Calculations with PET-OMat-S in UPET 0.3.1 give the minimum optical phonon frequency, elastic constant C33, Poisson's ratio and elastic constant C11 for each of the 14 crystals that contain caesium in the table.

```
crystal,structure,min. optical phonon at Γ (cm⁻¹),C33 (GPa),Poisson's ratio,C11 (GPa)
Cs4NbBiCl12,R-3m,-32,7,0.262,10.28
CsK3Cl4,R-3m,40,24,0.267,24.33
Cs3SbAsCl9,P3m1,21,19,0.268,16.34
CsY2AsC,P4mm,44,32,0.272,69.08
CsYHf2O6,P4/mmm,-151,356,0.278,289.98
Cs3SbAsBr9,P3m1,13,16,0.280,14.60
Cs2ZrFe3F12,R-3m,-174,56,0.281,52.71
CsAlC2O6,R-3,64,66,0.282,154.21
CsRbICl,P4mm,24,10,0.283,17.33
Cs2MoBr3Cl3,R3m,29,15,0.298,14.98
Cs2KLiCl4,P4mm,23,11,0.346,18.15
Cs2MnCoI6,P-3m1,19,26,0.348,15.79
CsLiCoF4,P4/mmm,-64,42,0.382,95.63
Cs5AgSe3,P-62m,18,18,0.414,20.42
```

No clear connection between the elastic constant C33 and the minimum optical phonon frequency can be read from this table. Of the crystals in the table, CsAlC2O6 has the highest minimum optical phonon frequency (64 cm⁻¹) and Cs2ZrFe3F12 has the lowest minimum optical phonon frequency (-174 cm⁻¹). When the table lists a phonon frequency below zero, that frequency is in fact imaginary, which tells us that the structure is not stable in this form. Calculations of this kind do not show whether all of these crystals can be made, and some of them exist only on paper.